The band gaps of 8 crystals that contain indium were obtained from WC calculations run in FLEUR, and the results are tabulated here. The crystal structures had been relaxed with r2SCAN before these calculations. The mean atomic mass was obtained from the formula of each crystal, not from the calculations.

```
crystal     structure  mean atomic mass (u)  band gap (eV)
Sc2GaInN4        Cmmm                  41.3            0.5
In4NiAu        P4/mmm                 119.2            0.0
YScInN3          Imm2                  48.5            1.1
InAlN2          P-6m2                  42.5            0.7
GaIn             Cmmm                  92.3            0.0
Sc2AlIn2N5       C2/m                  41.7            1.5
AlInAs2         P-3m1                  72.9            0.0
LiInO2       I4_1/amd                  38.4            1.9
```

Although Sc2GaInN4 and Sc2AlIn2N5 were almost equal in mean atomic mass (41.3 u and 41.7 u), their band gap was not: 0.5 eV for Sc2GaInN4 and 1.5 eV for Sc2AlIn2N5. In most cases, a higher mean atomic mass went with a smaller band gap. YScInN3 and Sc2GaInN4 went against this. With a mean atomic mass of 48.5 u, YScInN3 exceeded Sc2GaInN4, at 41.3 u, yet the band gap of YScInN3 was 1.1 eV and thus larger than the 0.5 eV of Sc2GaInN4. As is usual for WC, the calculated band gaps tend to fall below measured values.